For 9 point defects in crystals that contain silicon we calculated the distance to the site's neighbours and change in volume per atom with SevenNet-l3i5+D3(BJ) in SevenNet 0.13.0, and the results are gathered in the table below.

| crystal | crystal structure | defect | mean distance to neighbours (Å) | change in volume (%) |
|---|---|---|---|---|
| SiC2N4 | Pn-3m | Ga-doped, cell of 56 atoms | 1.7004 | -9.400 |
| K6Si2O7 | P2_1/c | N-doped, cell of 30 atoms | 1.7557 | 1.391 |
| SiGeO4 | P2_1 | N-doped, cell of 24 atoms | 1.7969 | 0.293 |
| Si5GeN8 | Pm | Ga-doped, cell of 28 atoms | 1.8743 | 2.672 |
| SiSe2 | Ibam | 8.33% B | 2.0870 | -2.247 |
| Ti2SiGeO8 | Immm | Er-doped, cell of 36 atoms | 2.1385 | 3.401 |
| Si3N4 | P31c | S-doped, cell of 28 atoms | 2.1564 | 2.739 |
| Si7SnC8 | Cm | 7.14% Bi | 2.1855 | 3.943 |
| CoSi | P2_13 | 6.25% Al | 2.5635 | 1.861 |

There is a general tendency for the change in volume per atom to be larger in crystals whose distance to the site's neighbours is larger, with some exceptions. The tendency does not hold for CoSi with 6.25% Al and Er-doped Ti2SiGeO8. Although the distance to the site's neighbours of CoSi with 6.25% Al is larger (2.5635 Å against 2.1385 Å), its change in volume per atom is smaller than that of Er-doped Ti2SiGeO8 (1.861 % against 3.401 %).

A further exception is found in SiSe2 with 8.33% B and N-doped K6Si2O7, where SiSe2 with 8.33% B has the larger distance to the site's neighbours of the two (2.0870 Å versus 1.7557 Å) while its change in volume per atom (-2.247 %) is smaller than that of N-doped K6Si2O7 (1.391 %). The largest change in volume per atom in the table belongs to Si7SnC8 with 7.14% Bi (3.943 %), and the smallest to Ga-doped SiC2N4 (-9.400 %).